### Computed entropy at 298 K and maximum zone-centre phonon frequency without LO shift of crystals of three elements

For 10 crystals of three elements, we calculated the entropy at 298 K and maximum zone-centre phonon frequency without LO shift with PET-OMAD-S, using UPET. The results are given below.

| crystal | structure | entropy at 298 K (J/(K·mol of atoms)) | max. phonon at Γ, no LO shift (cm⁻¹) |
|---|---|---|---|
| AlCuRu | half-Heusler | 33 | 292 |
| ZnGa2S4 | I-4 | 29 | 359 |
| LiMgN | half-Heusler | 14 | 493 |
| Li2CuSn | F-43m | 30 | 381 |
| Ti3InN | Pm-3m | 26 | 609 |
| CaRu2Ge2 | I4/mmm | 31 | 283 |
| Ca2CuO3 | Immm | 22 | 650 |
| KZnF3 | cubic perovskite | 31 | 415 |
| MgZnSe2 | R3m | 35 | 289 |
| NbGaO4 | P2/c | 18 | 795 |

Crystals with a higher entropy at 298 K tend to have a lower maximum zone-centre phonon frequency without LO shift. Ca2CuO3 departs from this trend. Its entropy at 298 K is higher than that of LiMgN (22 J/(K·mol of atoms) against 14 J/(K·mol of atoms)), yet its maximum zone-centre phonon frequency without LO shift is higher (650 cm⁻¹ against 493 cm⁻¹).